Crystals of space group P4/mmm: formation energy and mean nearest-neighbour distance

I ran PBEsol calculations in VASP on 12 crystals of space group P4/mmm, and the table below collects their formation energy and mean nearest-neighbour distance.

```
crystal     formation energy (eV/atom)  mean nearest-neighbour distance (Å)
Hf2VRh                          -0.424                                2.793
HfTiAsC                         -0.379                                2.386
MnCoPd6                         -0.060                                2.689
Ta3Ru2W                         -0.272                                2.722
Nd2Ti2SeO5                      -2.810                                2.156
Fe5Co4Pd                        -0.011                                2.438
TiNbAl5Cu                       -0.268                                2.682
CaLi2HfSn4                      -0.439                                3.072
NaInO                           -0.956                                2.271
NaSc2HgTe4                      -0.816                                2.965
ZnAl6Hg                          0.066                                2.823
Eu2TeS                          -1.864                                3.043
```

The highest formation energy in the table belongs to ZnAl6Hg, at 0.066 eV/atom, and the lowest to Nd2Ti2SeO5, at -2.810 eV/atom. Across this table, knowing the formation energy says little about the mean nearest-neighbour distance.